Band gap, ionisation energy and electron affinity computed for films with (11-20) faces

Listed below are 14 films with (11-20) faces with their band gap, ionisation energy and electron affinity, as calculated with revTPSS in VASP. Before these calculations, all structures had been relaxed using r2SCAN.

```
crystal           crystal structure             film  band gap (eV)  ionisation energy (eV)  electron affinity (eV)
ScAl2InN4(11-20)               P3m1            8.3 Å            1.5                     4.7                     3.1
NaTaN2(11-20)                  R-3m            9.3 Å            1.6                     3.8                     2.1
InSb(11-20)                wurtzite            6.9 Å            0.8                     5.0                     4.2
Sn3Te2Se(11-20)               P-3m1            4.4 Å            1.1                     4.7                     3.6
AlP(11-20)                 wurtzite            9.7 Å            2.0                     5.8                     3.8
B3SbAs2(11-20)                 P3m1            3.5 Å            1.1                     5.2                     4.1
MgHgTe2(11-20)                  R3m            6.9 Å            1.4                     5.3                     3.9
MgScGaO4(11-20)                 R3m            6.6 Å            3.4                     5.8                     2.4
MgSe(11-20)                wurtzite            4.2 Å            3.5                     6.5                     3.0
Sn3TeSe2(11-20)               P-3m1            4.4 Å            1.2                     4.7                     3.6
Si3Ge2Sn(11-20)                P3m1  8.1 Å, H-capped            1.2                     4.6                     3.5
LiBC(11-20)                P6_3/mmc            8.2 Å            1.3                     4.5                     3.2
Al4SbAsP2(11-20)                R3m           10.1 Å            0.5                     5.0                     4.6
HgCdTe2(11-20)                  R3m            9.4 Å            1.1                     5.2                     4.1
```

Crystals with a larger band gap tended to have a smaller electron affinity. An exception was AlP(11-20): its band gap of 2.0 eV was larger than the 1.3 eV of LiBC(11-20), yet its electron affinity, 3.8 eV, was larger than that of LiBC(11-20), 3.2 eV. A mean electron affinity of 4.3 eV was found for the 3 crystals that contain antimony, compared with 3.3 eV for the remainder.